This table holds density of states near the Fermi level and surface energy of 15 films with (110) faces. Each value is a PBEsol result from VASP.

| crystal | crystal structure | film | DOS within 0.2 eV of the Fermi level (states/eV per atom) | surface energy (J/m²) |
|---|---|---|---|---|
| Ta3Ru(110) | P4/mmm | 6.8 Å | 1.050 | 2.949 |
| V(110) | bcc | 6.3 Å | 1.576 | 2.703 |
| PtRh(110) | P4/mmm | 5.8 Å | 1.806 | 2.484 |
| CoNiCu(110) | I4mm | 7.0 Å | 1.111 | 2.441 |
| Co2Pd(110) | I4/mmm | 3.7 Å | 1.292 | 2.328 |
| Hf2Ni3Si4(110) | Cmce | 4.8 Å | 0.596 | 2.187 |
| TiTaSi4(110) | C2/m | 6.8 Å | 0.654 | 2.034 |
| CoSi2(110) | fluorite | 11.3 Å | 0.462 | 1.973 |
| Al2Cu(110) | antifluorite | 8.1 Å | 0.480 | 1.473 |
| ScAl(110) | CsCl type | 21.3 Å | 0.514 | 1.450 |
| NbSb2(110) | C2/m | 13.4 Å | 0.424 | 1.279 |
| Fe2RuPb(110) | Heusler | 6.5 Å | 1.157 | 1.141 |
| AlPt(110) | P4/mmm | 18.1 Å | 0.329 | 1.024 |
| Cu2AuSn3(110) | C2/m | 12.4 Å | 0.426 | 0.916 |
| In6CuAg(110) | C2/m | 7.8 Å | 0.414 | 0.458 |

Sorting by density of states near the Fermi level brings out a trend. A higher density of states near the Fermi level generally means a higher surface energy. The tendency does not always hold. For Fe2RuPb(110), the density of states near the Fermi level is higher than for Hf2Ni3Si4(110) (1.157 states/eV per atom against 0.596 states/eV per atom), and still its surface energy is lower (1.141 J/m² against 2.187 J/m²). Likewise, Co2Pd(110) does not follow the rule when set against Ta3Ru(110). Its density of states near the Fermi level is higher (1.292 states/eV per atom against 1.050 states/eV per atom), but its surface energy is lower (2.328 J/m² against 2.949 J/m²).